## Elastic constant C11 and bulk modulus computed for crystals that contain strontium

The table lists the elastic constant C11 and bulk modulus of 12 crystals that contain strontium, calculated with rigid-ion Morse in LAMMPS.

\begin{tabular}{lrrr}
\hline
crystal & structure & C11 (GPa) & bulk modulus (GPa) \\
\hline
SrCaZr2O6 & P4/mmm & 415 & 184 \\
BaSr2Zr3O9 & P4/mmm & 392 & 181 \\
BaSr2Zr3O9 & P-3m1 & 309 & 181 \\
SrGeO3 & cubic perovskite & 288 & 201 \\
SrSc2TiO6 & R3 & 270 & 158 \\
Sr2TiSnO6 & Fm-3m & 265 & 162 \\
SrTiO3 & P4/mbm & 255 & 169 \\
BaSrTi2O6 & P4/mmm & 239 & 165 \\
Sr3TiSnO7 & I4mm & 226 & 129 \\
Sr2Li2Mg2O5 & P-3m1 & 152 & 111 \\
SrCaO2 & P-6m2 & 139 & 91 \\
BaSr2O3 & P-3m1 & 114 & 69 \\
\hline
\end{tabular}

Crystals with a higher bulk modulus mostly have a higher elastic constant C11 as well. The tendency does not hold for SrGeO3 and BaSr2Zr3O9 (P4/mmm). Although SrGeO3 has a higher bulk modulus (201 GPa against 181 GPa), its elastic constant C11 of 288 GPa is lower than the 392 GPa of BaSr2Zr3O9 (P4/mmm). Also compare SrTiO3 with SrSc2TiO6. Although the bulk modulus of SrTiO3 is higher (169 GPa versus 158 GPa), its elastic constant C11 is lower (255 GPa versus 270 GPa). Averaged over the 3 crystals that contain zirconium, the bulk modulus is 182 GPa. For the rest it is 139 GPa.